This table holds calculated band gap, mean nearest-neighbour distance and density for 7 crystals of space group C2/m. The method was r2SCAN, and the program was the unnamed code.

<table>
<tr><th>crystal</th><th>band gap (eV)</th><th>mean nearest-neighbour distance (Å)</th><th>density (g/cm³)</th></tr>
<tr><td>Al8Mo3</td><td>0.0</td><td>2.619</td><td>5.099</td></tr>
<tr><td>Ti3NbMn4</td><td>0.0</td><td>2.563</td><td>7.123</td></tr>
<tr><td>Al6Pt5Ru</td><td>0.0</td><td>2.561</td><td>12.061</td></tr>
<tr><td>Si3Ge2</td><td>0.7</td><td>2.373</td><td>3.613</td></tr>
<tr><td>AlGa2Cu3S6</td><td>1.0</td><td>2.204</td><td>4.000</td></tr>
<tr><td>NbMo3N4</td><td>0.0</td><td>2.158</td><td>8.880</td></tr>
<tr><td>Sc3Al2N5</td><td>1.0</td><td>2.078</td><td>4.198</td></tr>
</table>

The density is highest for Al6Pt5Ru and lowest for Si3Ge2. The two values are 12.061 g/cm³ and 3.613 g/cm³. In most cases, where the band gap is larger, the density is lower. The trend fails for Sc3Al2N5 against Si3Ge2. Band gap: 1.0 eV and 0.7 eV. Density: 4.198 g/cm³ and 3.613 g/cm³. The density of Sc3Al2N5 is higher despite the larger band gap.